The table below lists the volume per atom and Young's modulus of 11 crystals that contain lutetium, all calculated with PET-OMAD-S in UPET.

| crystal | volume per atom (Å³) | Young's modulus (GPa) |
|---|---|---|
| LuTl3 (Cu3Au type) | 25.30 | 26.12 |
| LuYTl6 (P4/mmm) | 25.42 | 42.63 |
| LuZnSn (half-Heusler) | 22.45 | 43.20 |
| LuMg3Sc2 (P-3m1) | 23.36 | 58.54 |
| LuMg6Hf (P-6m2) | 22.26 | 70.71 |
| Lu4Ag2AuRu (R-3m) | 20.45 | 90.45 |
| Lu4Ag2AuIr (R-3m) | 20.52 | 96.31 |
| LuBi2IO4 (P4/mmm) | 17.84 | 100.68 |
| LuScInN3 (Imm2) | 12.17 | 296.26 |
| LuTiN2 (P4/mmm) | 10.87 | 414.74 |
| LuHf2B6 (R-3m) | 10.05 | 479.52 |

The largest volume per atom in the table belongs to LuYTl6 (25.42 Å³), and the smallest to LuHf2B6 (10.05 Å³). As a rule of thumb for this table, a larger volume per atom goes along with a lower Young's modulus, though not in every case. One exception to this is LuYTl6, which has a larger volume per atom than LuTl3 (25.42 Å³ against 25.30 Å³), yet its Young's modulus of 42.63 GPa is higher than the 26.12 GPa of LuTl3.